Calculated mean nearest-neighbour distance, band gap and density of crystals that contain fluorine

My calculations with RPBE in GPAW gave the mean nearest-neighbour distance, band gap and density of the 8 crystals that contain fluorine shown in the table. As is usual for RPBE, the calculated band gaps are expected to be smaller than measured ones.

| crystal | structure | mean nearest-neighbour distance (Å) | band gap (eV) | density (g/cm³) |
|---|---|---|---|---|
| CdF2 | fluorite | 2.40 | 2.95 | 5.85 |
| RbCdF3 | cubic perovskite | 2.48 | 3.23 | 4.42 |
| NaSbF4 | R-3m | 2.33 | 3.72 | 3.88 |
| PbF2 | fluorite | 2.63 | 4.47 | 7.27 |
| NaBiF4 | R-3m | 2.39 | 4.49 | 5.15 |
| RbF | zinc blende | 2.78 | 4.60 | 2.63 |
| MgF2 | fluorite | 2.19 | 6.25 | 3.21 |
| YF3 | ReO3 type | 2.20 | 7.24 | 2.84 |

I found the largest band gap for YF3, at 7.24 eV, while the smallest belongs to CdF2, at 2.95 eV. When I compared the band gap with the density, a larger band gap was most of the time linked to a lower density. I noticed at least one case that does not fit. With 4.47 eV, the band gap of PbF2 is larger than the 3.23 eV of RbCdF3, but the density of PbF2 is higher, at 7.27 g/cm³ against 4.42 g/cm³. NaBiF4 and NaSbF4 also do not follow the pattern. With 4.49 eV, NaBiF4 has the larger band gap of the two (NaSbF4 has 3.72 eV), but its density is higher: 5.15 g/cm³ for NaBiF4 and 3.88 g/cm³ for NaSbF4. A similar band gap does not mean a similar density here. PbF2 and NaBiF4 have band gaps of 4.47 eV and 4.49 eV, but densities of 7.27 g/cm³ and 5.15 g/cm³.